Outward shift of the neighbours, maximum gap near the Fermi level and maximum shift of a host atom calculated for carbon vacancies

The following table gives the outward shift of the neighbours, maximum gap near the Fermi level and maximum shift of a host atom of 19 carbon vacancies, as calculated in VASP 6.6.1 with PBEsol.

```
crystal    crystal structure                                                                               defect  mean outward shift of neighbours (Å)  max. gap near the Fermi level (eV)  max. shift of a host atom (Å)
Si4GeC5                 P3m1                                            C vacancy (site 1 of 5), cell of 39 atoms                                  0.04                                0.52                           0.09
Al4C3                   R-3m  C vacancy (5-fold site), +1.5% biaxial strain in the (0001) plane, cell of 48 atoms                                  0.02                                1.25                           0.21
KLaC4                     C2                                            C vacancy (5-fold site), cell of 23 atoms                                 −0.30                                0.61                           0.56
TiSiC2                  P3m1   C vacancy (next to 4 Ti), +2% biaxial strain in the (0001) plane, cell of 31 atoms                                 −0.06                                0.70                           0.07
Si3Ge2C5                 R3m                                            C vacancy (site 2 of 5), cell of 39 atoms                                  0.09                                0.26                           0.17
ScAlCO                P6_3mc                                                          C vacancy, cell of 31 atoms                                  0.08                                0.82                           0.09
GeSiC2                 P-4m2                                           C vacancy (next to 4 Si), cell of 31 atoms                                 −0.03                                1.06                           0.07
Si2GeSnC4                 Pm                            C vacancy (next to 1 Ge, 1 Si and 2 Sn), cell of 31 atoms                                 −0.07                                0.76                           0.23
ZrSiC2                  P3m1                                  C vacancy (next to 1 Si and 3 Zr), cell of 31 atoms                                 −0.10                                0.51                           0.14
Si4SnC5                  I-4                                  C vacancy (next to 3 Si and 1 Sn), cell of 29 atoms                                 −0.05                                1.08                           0.28
ScAl3C3             P6_3/mmc                                            C vacancy (5-fold site), cell of 41 atoms                                  0.00                                0.54                           0.11
SiC                   P6_3mc                                            C vacancy (site 2 of 2), cell of 31 atoms                                  0.00                                0.58                           0.10
HfSiC2                  P3m1                                            C vacancy (site 4 of 6), cell of 35 atoms                                 −0.07                                0.53                           0.08
SiSnC2                  P3m1                                  C vacancy (next to 3 Si and 1 Sn), cell of 31 atoms                                  0.27                                1.14                           0.46
SiC2                    P3m1  C vacancy (site 1 of 4), −1.2% biaxial strain in the (0001) plane, cell of 23 atoms                                  0.21                                0.32                           0.33
TiSi5C6                 P3m1                                            C vacancy (site 5 of 6), cell of 47 atoms                                  0.06                                0.70                           0.06
C                    diamond                                                          C vacancy, cell of 53 atoms                                  0.12                                2.00                           0.12
CdCO3                   R-3c                                                          C vacancy, cell of 29 atoms                                 −0.48                                1.53                           1.16
GeC                      R3m                                            C vacancy (site 5 of 5), cell of 29 atoms                                 −0.07                                0.50                           0.11
```

In this table, the maximum gap near the Fermi level and the maximum shift of a host atom show no clear relation to each other.